The table lists the density and volume per atom of 11 crystals that contain niobium, calculated with PBE in the unnamed code. Mean atomic masses are derived from the formulae and do not result from the calculations.

```
crystal,structure,density (g/cm³),mean atomic mass (u),volume per atom (Å³)
TaNbC,P3m1,11.245,95.3,14.07
TaNbP2,P3m1,7.123,84.0,19.57
TaNbP2,P-6m2,8.721,84.0,15.98
Nb3Co7Mo3,R3m,9.500,75.3,13.16
NbCo2,cubic Laves,9.196,70.3,12.69
TiTa2NbN4,R3m,11.036,69.8,10.51
Nb2AlC,P6_3/mmc,6.364,56.2,14.67
YNbBe2SiGe,P-3m1,5.431,50.1,15.32
NbInO4,Pban,6.306,45.3,11.92
NbO2,I4_1/a,5.811,41.6,11.90
TiNbAl4,P2,4.090,41.5,16.83
```

The density of TaNbC, 11.245 g/cm³, is the maximum of the set. The minimum, 4.090 g/cm³, belongs to TiNbAl4. Crystals with a higher density tend to have a higher mean atomic mass. For TiTa2NbN4 and TaNbP2 (P3m1) the trend does not hold: TiTa2NbN4 has the higher density (11.036 g/cm³, 7.123 g/cm³ for TaNbP2 (P3m1)), and its mean atomic mass of 69.8 u is lower than the 84.0 u of TaNbP2 (P3m1). TaNbP2 (P3m1) is the less dense of the two even though its atoms are heavier. The reason is volume: its volume per atom is 19.57 Å³, compared with 10.51 Å³ for TiTa2NbN4, and density equals mean atomic mass divided by volume per atom. Density is almost the same for TaNbC and TiTa2NbN4 (11.245 g/cm³, 11.036 g/cm³), whereas their mean atomic mass values are 95.3 u and 69.8 u. Crystals that contain tantalum (4 in total) show a mean density of 9.531 g/cm³, compared with 6.671 g/cm³ for the others.

Volumes from PBE are usually slightly overestimated, so the densities are slightly underestimated.